The table below lists volume per atom, density and effective hole mass for 12 crystals of space group Cmmm, all calculated at the PBE level with VASP.

```
crystal     volume per atom (Å³)  density (g/cm³)  hole mass (mₑ)
MgNb2O6                   11.734              4.8             2.3
Zr2HfSiO8                 11.639              6.1             2.3
Zr2TiSiO8                 11.174              4.8             2.1
ZrHf3O8                   10.949              9.5             2.1
ZrSiO4                    10.546              4.8             1.7
HfSiO4                    10.354              7.2             1.7
Hf2Sn3O10                 12.677              7.6             1.7
SiGeSn2O8                 10.673              6.0             1.4
GeSnO4                    11.156              6.3             1.4
La2ScAl3O9                10.615              5.7             0.9
NbBiO4                    14.454              7.0             0.4
CsPbCl2F                  32.563              4.4             0.3
```

- Among these crystals, ZrHf3O8 has the highest density (9.5 g/cm³) and CsPbCl2F the lowest (4.4 g/cm³).
- Across these crystals, density does not follow volume per atom in any obvious way.
- To obtain the density, the mean atomic mass in u is divided by the volume per atom in Å³, and the result is multiplied by 1.6605 to give g/cm³.

Calculations of this kind do not show whether all of these crystals can be made, and some exist only on paper.